**Calculated electronic permittivity, minimum direct gap and density for crystals of four elements**

We ran PBEsol calculations in Quantum ESPRESSO 7.5 on 13 crystals of four elements, and what you see in the table are the resulting electronic permittivity, minimum direct gap and density.

| crystal | structure | electronic relative permittivity | minimum direct gap (eV) | density (g/cm³) |
|---|---|---|---|---|
| Ba2TiSnO6 | Amm2 | 5.10 | 2.6 | 6.61 |
| Al2Ga3InN6 | P-4m2 | 5.92 | 1.5 | 5.48 |
| HfSi4GeN8 | I-4 | 5.50 | 2.5 | 5.28 |
| Sr2ZrTiO6 | Amm2 | 4.93 | 3.1 | 5.18 |
| Sc2Al3InN6 | P-3m1 | 7.76 | 1.9 | 5.14 |
| BaLiTeF | P4/nmm | 4.86 | 2.5 | 5.03 |
| Cs2NaYF6 | Fm-3m | 2.34 | 7.1 | 4.47 |
| CaZn2Cd3S6 | P3m1 | 5.82 | 1.4 | 4.11 |
| Mg2Zn2Se3S | P3m1 | 5.74 | 1.8 | 4.00 |
| LiGeBO4 | I-4 | 3.06 | 5.0 | 3.65 |
| Al2Ga2AsP3 | Amm2 | 9.92 | 1.3 | 3.60 |
| KAlMo2O8 | P-3m1 | 3.09 | 4.0 | 3.41 |
| LiMgAlF6 | P312 | 2.06 | 7.6 | 3.21 |

The electronic permittivity spans from 2.06 for LiMgAlF6 up to 9.92 for Al2Ga2AsP3. Now compare electronic permittivity with minimum direct gap: crystals with a higher electronic permittivity mostly have a smaller minimum direct gap.

Not every crystal fits, though. Sc2Al3InN6 has an electronic permittivity of 7.76 against 5.82 for CaZn2Cd3S6, but its minimum direct gap, at 1.9 eV, is larger than the 1.4 eV of CaZn2Cd3S6. Take the 3 crystals that contain fluorine. Their mean electronic permittivity is 3.09. For the remaining crystals it's 5.68.

So a word of caution: whether every crystal here can be made is not something these calculations show, and a few are known only on paper.